Listed: volume per atom, band gap and density of 10 crystals of space group P4/mcc, computed with PBE in VASP. The mean atomic mass is not a calculated result. It follows from the formula.

| crystal | volume per atom (Å³) | mean atomic mass (u) | band gap (eV) | density (g/cm³) |
|---|---|---|---|---|
| Nb4WSi | 17.590 | 97 | 0.000 | 9.18 |
| NbSe4 | 23.234 | 82 | 0.000 | 5.84 |
| Nb4FeSi | 16.116 | 76 | 0.000 | 7.82 |
| Sr2HfSnO6 | 13.820 | 57 | 3.308 | 6.83 |
| Sr2ZrHfO6 | 14.056 | 54 | 3.812 | 6.39 |
| Sr2HfTiO6 | 13.086 | 50 | 2.580 | 6.31 |
| Sr2ZrSnO6 | 13.986 | 48 | 3.154 | 5.71 |
| Sr2ZrRuO6 | 13.335 | 46 | 0.000 | 5.77 |
| Sr2TiSnO6 | 12.987 | 44 | 2.427 | 5.60 |
| Sr2TiRuO6 | 12.251 | 42 | 0.000 | 5.70 |

In this table, the volume per atom does not follow the band gap in any clear way. The mean band gap is 3.233 eV for the 3 crystals that contain hafnium and 0.797 eV for all others.

Measured band gaps are usually larger than those calculated with PBE. Densities from PBE are usually slightly too low, since the volumes it gives are usually slightly larger than measured.